The table lists the mean nearest-neighbour distance, maximum zone-centre phonon frequency without LO shift and formation energy of 10 crystals of space group P6/mmm, calculated with MACE-MPA-0 in MACE 0.3.16.

| crystal | mean nearest-neighbour distance (Å) | max. phonon at Γ, no LO shift (cm⁻¹) | formation energy (eV/atom) |
|---|---|---|---|
| VB2 | 1.91 | 891 | -0.7425 |
| NbB2 | 2.02 | 758 | -0.7379 |
| CeYIr6B4 | 2.35 | 740 | -0.6843 |
| TaB2 | 2.01 | 740 | -0.6726 |
| AlB2 | 1.94 | 638 | -0.0653 |
| CaZrIr6Si4 | 2.54 | 457 | -0.7192 |
| CaZrRh6Si4 | 2.54 | 442 | -0.8621 |
| ZrPt6Si6 | 2.52 | 400 | -0.4280 |
| Ag2Bi | 2.96 | 132 | 0.0988 |
| ThCd2 | 3.09 | 132 | -0.1901 |

Across VB2 891 cm⁻¹, NbB2 758 cm⁻¹, TaB2 740 cm⁻¹, where one element moves down its group, the maximum zone-centre phonon frequency without LO shift drops step by step. Crystals with a larger mean nearest-neighbour distance mostly have a lower maximum zone-centre phonon frequency without LO shift. Compare NbB2 and AlB2: NbB2 has the larger mean nearest-neighbour distance (2.02 Å, 1.94 Å), but the higher maximum zone-centre phonon frequency without LO shift (758 cm⁻¹, 638 cm⁻¹). Averaged over the 5 crystals that contain boron, the maximum zone-centre phonon frequency without LO shift is 753 cm⁻¹, against 313 cm⁻¹ for the others.